## The volume per atom, formation energy and band gap of crystals of 5 elements

Calculated values of the volume per atom, formation energy and band gap are given below for 8 crystals of 5 elements. They were obtained with r2SCAN, using VASP.

| crystal | volume per atom (Å³) | formation energy (eV/atom) | band gap (eV) |
|---|---|---|---|
| ZnGaIn3CdO8 (R3m) | 12.8 | −1.77 | 1.771 |
| NaCdCO3F (P-6m2) | 13.1 | −1.86 | 2.880 |
| SnPbBi2Cl2O4 (Amm2) | 19.3 | −1.42 | 1.862 |
| Al5InSbAs3P2 (P1) | 23.9 | −0.54 | 1.681 |
| Al3Ga3Sb2As3P (P31m) | 24.3 | −0.43 | 1.242 |
| Zn2Pb2SbAsP2 (P1) | 26.6 | −0.06 | 0.000 |
| Ba3Sr3GaBiO2 (P-4m2) | 29.6 | −1.56 | 0.000 |
| CdHgPbTe2Se (Cm) | 33.8 | −0.41 | 0.891 |

When the 3 crystals that contain cadmium are taken separately, their band gaps average 1.847 eV. The other crystals average 0.957 eV. As a rule, though not without exceptions, the crystals with the larger band gaps are those with the smaller volumes per atom. An exception is provided by CdHgPbTe2Se and Zn2Pb2SbAsP2. The band gap is larger for CdHgPbTe2Se, at 0.891 eV compared with 0.000 eV, yet the volume per atom of CdHgPbTe2Se is larger, at 33.8 Å³ compared with 26.6 Å³.